# Net spin moments per atom of crystals that contain nickel

Calculations with LDA in SIESTA give the net spin moments per atom of the 15 crystals that contain nickel listed in the table below. The structures used here are not relaxed with the present method but had been relaxed earlier with PBE. The mean atomic mass in the table is not a result of the calculations. It follows directly from the formula. It should be kept in mind that such calculations say nothing about whether each of these crystals can actually be made. Some of them exist only on paper.

```
crystal,structure,net moment per atom (μB),mean atomic mass (u)
Ti3NiCu2S8,R-3m,0.000,41.8
Zn2NiO3,P-3m1,0.000,39.6
NiCu,WC type,0.064,61.1
Al4Co2NiRh,P4/mmm,0.065,48.4
Al8Co4Ni2PtRh,I4/mmm,0.097,54.2
Ni2PbAs2H2O10,C2/m,0.115,37.4
HfNiF6,Fm-3m,0.250,43.9
Ni3Pt5,Cmm2,0.384,143.9
Ni2CuO3,P-3m1,0.421,38.2
Al5Co3Ni2,P-6m2,0.540,42.9
Fe3Ni5Pt2,C2/m,1.192,85.1
FeNi2,I4/mmm,1.276,57.7
Fe3Ni5,Pmm2,1.351,57.6
FeNiO2,Fd-3m,1.477,36.6
Mn3Ni4Pd,Cmmm,1.580,63.3
```

It is useful to split the table. The 4 crystals that contain iron average 1.324 μB in net spin moment per atom, while the others average 0.320 μB. Between the mean atomic mass and the net spin moment per atom no clear relation can be seen in this table.